For this exercise, the minimum direct gaps of 8 crystals that contain gallium were calculated with HSE06@PBE, using GPAW 26.7.0, and collected in the table below. We took the crystal structures as previously relaxed with LDA. The column for mean atomic mass did not come from the calculations. It was worked out from the formula.

```
crystal           mean atomic mass (u)  minimum direct gap (eV)
GaNO4 (P3_121)                      25                    6.535
LiGaO2 (P4/mmm)                     27                    3.263
GaBP2 (R3m)                         36                    2.167
Ga2O3 (C2/m)                        37                    4.291
AlGaIn4N6 (P3m1)                    53                    1.349
Ga4AsP3 (P-4m2)                     56                    2.122
AlGa3Sb4 (Cm)                       90                    0.788
GaTlSe2 (I4/mcm)                   108                    0.625
```

Reading down the column, we found the largest minimum direct gap for GaNO4 (6.535 eV) and the smallest minimum direct gap for GaTlSe2 (0.625 eV). When the crystals were compared by minimum direct gap and by mean atomic mass, a larger minimum direct gap was mostly matched by a lower mean atomic mass. One exception was Ga2O3. Its minimum direct gap of 4.291 eV was larger than the 3.263 eV of LiGaO2, but its mean atomic mass of 37 u was higher than the 27 u of LiGaO2.